### Calculated band gap and formation energy for crystals of space group Pm that contain phosphorus

This brief covers 12 crystals of space group Pm that contain phosphorus. The band gap and formation energy in the table come from my PBEsol calculations in Quantum ESPRESSO. The column for mean atomic mass is derived from each formula, not computed. These calculations do not show whether every one of these crystals can be made, and some exist only on paper.

| crystal | band gap (eV) | formation energy (eV/atom) | mean atomic mass (u) |
|---|---|---|---|
| Al4PN3 | 0.467 | -1.0558 | 22.6 |
| Al3InPN3 | 0.000 | -0.7849 | 33.6 |
| TiCrPC | 0.000 | -0.5933 | 35.7 |
| AlGa5P6 | 1.464 | -0.4344 | 46.8 |
| AlGaInP3 | 1.234 | -0.3799 | 50.7 |
| Al3GaSbAs2P | 0.648 | -0.3294 | 56.7 |
| AlGa7As5P3 | 0.943 | -0.3574 | 61.4 |
| In4PN3 | 0.000 | 0.0448 | 66.5 |
| TaNb3P2N2 | 0.000 | -1.0901 | 68.7 |
| In6SbAsP4 | 0.000 | -0.1596 | 84.1 |
| Al3In5Sb5P3 | 0.000 | -0.1258 | 84.8 |
| GaIn5Sb3As2P | 0.000 | -0.1113 | 99.2 |

The highest formation energy in the table belongs to In4PN3, at 0.0448 eV/atom, and the lowest to TaNb3P2N2, at -1.0901 eV/atom. On the whole, the mean atomic mass follows the formation energy: a higher formation energy mostly comes with a higher mean atomic mass. I note an exception in AlGa5P6 and TaNb3P2N2. The formation energy is -0.4344 eV/atom for AlGa5P6 and -1.0901 eV/atom for TaNb3P2N2, and the mean atomic mass is 46.8 u and 68.7 u, so the mean atomic mass of AlGa5P6 is lower. The crystals that contain nitrogen, 4 in number, average -0.7215 eV/atom in formation energy, while the rest average -0.3114 eV/atom.